### Calculated mean nearest-neighbour distance and formation energy of crystals that contain zirconium

The following data cover 19 crystals that contain zirconium. Their mean nearest-neighbour distance and formation energy were calculated with PET-OMat-S, using UPET. Mean atomic masses are taken from the formulae and do not come from the calculations.

| crystal | structure | mean nearest-neighbour distance (Å) | formation energy (eV/atom) | mean atomic mass (u) |
|---|---|---|---|---|
| ZrHf3Ti2N6 | Pm | 2.1993 | −1.79 | 67.2 |
| Zr3CN2 | I4/mmm | 2.3049 | −1.55 | 52.3 |
| ZrTiN | Pmn2_1 | 2.1592 | −1.28 | 51.0 |
| ZrHfNb4N6 | C2/m | 2.1995 | −1.26 | 60.4 |
| BaZrTe3 | P6_3/mmc | 3.1114 | −1.18 | 122.3 |
| ZrTiS4 | R-3m | 2.5093 | −1.09 | 44.6 |
| ZrTaNb4N6 | P3m1 | 2.2141 | −1.07 | 60.7 |
| ZrHfC2 | Pmmn | 2.3281 | −0.96 | 73.4 |
| ZrVSiN | R3m | 2.2384 | −0.83 | 46.1 |
| Zr10Ge7 | P-31m | 2.7537 | −0.82 | 83.6 |
| Zr2FePt3 | R-3m | 2.7005 | −0.74 | 137.3 |
| Zr4Sb5P3 | Pm | 2.8086 | −0.59 | 88.9 |
| ZrSi2N3 | P-3m1 | 2.0105 | −0.58 | 31.6 |
| ZrSiGe | Fdd2 | 2.7033 | −0.55 | 64.0 |
| ZrTiSi3Ge | C222 | 2.6326 | −0.49 | 49.3 |
| ZrNiH2 | Cmmm | 1.9843 | −0.34 | 38.0 |
| CaZrSi2As2 | Imm2 | 2.6157 | −0.31 | 56.2 |
| ZrCu | P4/nmm | 2.7233 | −0.14 | 77.4 |
| ZrHfV4 | Pmma | 2.6837 | 0.03 | 78.9 |

On the whole, a larger mean nearest-neighbour distance goes with a higher mean atomic mass. One departure from the tendency involves ZrTiSi3Ge and ZrHf3Ti2N6. Although ZrTiSi3Ge has the larger mean nearest-neighbour distance of the two, at 2.6326 Å against 2.1993 Å, its mean atomic mass of 49.3 u is lower than the 67.2 u of ZrHf3Ti2N6. Zr2FePt3 and ZrSiGe have nearly the same mean nearest-neighbour distance (2.7005 Å and 2.7033 Å) but clearly different mean atomic masses (137.3 u and 64.0 u).